**Computed basal-plane Drude plasma energy and basal-plane product of resistivity and mean free path of crystals of two elements**

The table lists 9 crystals of two elements with their basal-plane Drude plasma energy and basal-plane product of resistivity and mean free path. All values were calculated with PBE in FLEUR. Before these calculations, all structures were relaxed with PBEsol.

| crystal | structure | basal-plane Drude plasma energy (eV) | basal-plane product of resistivity and mean free path (×10⁻¹⁶ Ω m²) |
|---|---|---|---|
| AlCu | R-3m | 8.71 | 6.699 |
| PtRu | P4/mmm | 8.66 | 3.952 |
| RuOs | WC type | 8.16 | 5.748 |
| NbIr | P4/mmm | 7.99 | 5.561 |
| CuAu | P4/mmm | 7.93 | 8.440 |
| AlCu | P4/mmm | 7.42 | 9.427 |
| AgPd | P4/mmm | 7.13 | 8.220 |
| HfH2 | I4/mmm | 4.02 | 19.157 |
| TiH2 | I4/mmm | 3.12 | 15.867 |

On the whole, the basal-plane Drude plasma energy is lower where the basal-plane product of resistivity and mean free path is larger. This is a tendency, not a law. AlCu (R-3m) is an exception. Its basal-plane product of resistivity and mean free path is larger than that of NbIr (6.699 ×10⁻¹⁶ Ω m² against 5.561 ×10⁻¹⁶ Ω m²). Yet its basal-plane Drude plasma energy, 8.71 eV, is higher than that of NbIr, 7.99 eV.